**Computed mean nearest-neighbour distance and Fermi velocity for crystals that contain magnesium**

This table gathers mean nearest-neighbour distance and Fermi velocity for 8 crystals that contain magnesium. All of them came from r2SCAN calculations run in VASP.

| crystal | mean nearest-neighbour distance (Å) | mean Fermi velocity (×10⁵ m/s) |
|---|---|---|
| LiMg2Zn (Heusler) | 2.843 | 11.50 |
| MgPd (P4/mmm) | 2.734 | 8.44 |
| LiMgH2 (P4/mmm) | 2.030 | 6.69 |
| MgCuPI (P4/mmm) | 2.728 | 4.29 |
| LuMgZn2 (Heusler) | 2.887 | 9.39 |
| MgCuPBr (P4/mmm) | 2.574 | 4.24 |
| MgCuPCl (P4/mmm) | 2.432 | 3.90 |
| LiMg2Ag (Heusler) | 2.869 | 11.03 |

Among these crystals, LiMg2Zn had the highest Fermi velocity, at 11.50 ×10⁵ m/s, and MgCuPCl the lowest, at 3.90 ×10⁵ m/s. Broadly, the crystals with the higher Fermi velocities were also those with the larger mean nearest-neighbour distances. Not every pair followed this tendency. LiMg2Zn had the higher Fermi velocity (11.50 ×10⁵ m/s against 9.39 ×10⁵ m/s for LuMgZn2), yet its mean nearest-neighbour distance was smaller: 2.843 Å against 2.887 Å. The expected order also failed to hold for LiMgH2 and MgCuPBr. It was LiMgH2 that had the higher Fermi velocity, 6.69 ×10⁵ m/s against 4.24 ×10⁵ m/s, but the mean nearest-neighbour distance of LiMgH2 was smaller, 2.030 Å against 2.574 Å for MgCuPBr.